# Table of formation energy and mean nearest-neighbour distance for crystals that contain iridium

Listed here are 17 crystals that contain iridium with their formation energy and mean nearest-neighbour distance, as calculated with PBEsol in VASP 6.6.1. I did not calculate the mean atomic mass: it follows from the formula alone.

\begin{tabular}{lrrrr}
\hline
crystal & structure & mean atomic mass (u) & formation energy (eV/atom) & mean nearest-neighbour distance (Å) \\
\hline
Al4Ir2Ru2Mo & P3m1 & 87.8 & -0.1051 & 2.49 \\
GaCu2Ir & Heusler & 97.3 & 0.0161 & 2.55 \\
Ir3Mo & Cu3Au type & 168.2 & -0.2847 & 2.72 \\
TaIrO4 & Pmmm & 72.9 & -1.8253 & 2.00 \\
GaFe2Ir & Heusler & 93.4 & -0.0060 & 2.54 \\
Ta3AlCo6Ir2 & Cm & 109.0 & -0.2686 & 2.41 \\
PdIr3SiGe3 & Pm & 116.1 & -0.4913 & 2.44 \\
Al3Cu2Ir & Fmm2 & 66.7 & -0.2706 & 2.42 \\
Ti6CuIr & Pm-3 & 67.9 & -0.3170 & 2.54 \\
Sr3CoIrO6 & R-3c & 55.5 & -2.0049 & 2.15 \\
Ti2Ir & I4/mcm & 96.0 & -0.5589 & 2.62 \\
Co6Ir & Cmcm & 78.0 & 0.2934 & 2.33 \\
IrSbTe & Pca2\_1 & 147.2 & -0.4378 & 2.65 \\
Co3IrSi8 & Cmmm & 49.5 & -0.5634 & 2.31 \\
YMgIr & Imma & 101.8 & -0.4648 & 2.74 \\
HfIrAs & half-Heusler & 148.5 & -0.8944 & 2.63 \\
RhIr3 & I4/mmm & 169.9 & -0.0154 & 2.70 \\
\hline
\end{tabular}

No crystal here exceeds the formation energy of Co6Ir, which is 0.2934 eV/atom, and none falls below that of Sr3CoIrO6, which is -2.0049 eV/atom. Sorting the crystals by formation energy brings no clear order into their mean nearest-neighbour distance.